Calculated maximum zone-centre phonon frequency without LO shift, transverse speed of sound, isotopically pure lattice thermal conductivity at 300 K and elastic constant C11, crystals that contain indium

For 7 crystals that contain indium, the maximum zone-centre phonon frequency without LO shift, transverse speed of sound, isotopically pure lattice thermal conductivity at 300 K and elastic constant C11 were calculated with PET-OMAD-S in UPET 0.3.1 and collected in the table below. Whether every crystal in this data set can be made was not shown by these calculations. Some are known only on paper.

| crystal | structure | max. phonon at Γ, no LO shift (cm⁻¹) | transverse speed of sound (km/s) | lattice thermal conductivity at 300 K, single isotopes (W/(m K)) | C11 (GPa) |
|---|---|---|---|---|---|
| InAlN2 | P3m1 | 701.67 | 3.598 | 79.3 | 253 |
| Ga2In5P7 | R3m | 352.81 | 2.681 | 27.0 | 117 |
| AlIn4As5 | R3m | 346.65 | 2.224 | 13.4 | 95 |
| In2CuAsTe2 | I-4m2 | 205.84 | 1.849 | 7.7 | 82 |
| Sc3GaInN5 | R3m | 655.34 | 4.094 | 7.1 | 369 |
| InPO4 | I4_1/amd | 1028.56 | 3.449 | 6.9 | 236 |
| In6Sb2AsP3 | P3m1 | 311.27 | 2.066 | 6.2 | 85 |

Sorted by elastic constant C11, the crystals stood in exactly the same order as when sorted by transverse speed of sound, without exception. Of all entries, Sc3GaInN5 had the highest transverse speed of sound, at 4.094 km/s, and In2CuAsTe2 the lowest, at 1.849 km/s.